For 7 crystals of space group P2_1/c, the band gap and maximum atomic spin moment were calculated with PBE, using VASP. The table collects the results.

```
crystal,band gap (eV),max. spin moment of an atom (μB)
K2Mn2O3,0.000,4.34
Ba2CoH6O6,0.699,2.58
LiMoP2O8,0.220,0.85
Y2TiNiO6,1.181,1.53
La2NiSnO6,1.130,1.56
La2CoRuO6,0.000,2.52
Ca2VSbO6,0.000,1.49
```

The maximum atomic spin moment does not follow the band gap in any clear way within this set.